The following table summarises calculated densities of states near the Fermi level for 13 crystals of two elements, obtained with WC in FLEUR. The crystal structures used here had been relaxed beforehand with PBEsol. Of the quantities in the table, the mean atomic mass is the one that follows from the formula rather than from a calculation.

| crystal | structure | DOS within 0.2 eV of the Fermi level (states/eV per atom) | mean atomic mass (u) |
|---|---|---|---|
| ZrSi | Pnma | 0.3 | 60 |
| Zn3Sn | Cu3Au type | 0.4 | 79 |
| CaHg5 | P6/mmm | 0.4 | 174 |
| NaPb3 | Cu3Au type | 0.5 | 161 |
| ScIn3 | Cu3Au type | 0.5 | 97 |
| CaZn2 | Imma | 0.5 | 57 |
| RhO2 | rutile | 0.6 | 45 |
| MnB | Cmcm | 0.7 | 33 |
| NbMo | R-3m | 0.9 | 94 |
| TiRh3 | Cu3Au type | 0.9 | 89 |
| RuW3 | Cu3Au type | 1.0 | 163 |
| ZrTe | rock salt | 1.0 | 109 |
| Co3Si | P6_3/mmc | 1.1 | 51 |

No clear relation between the density of states near the Fermi level and the mean atomic mass is apparent in this table. Of the crystals listed, Co3Si has the highest density of states near the Fermi level (1.1 states/eV per atom), while the lowest density of states near the Fermi level belongs to ZrSi (0.3 states/eV per atom).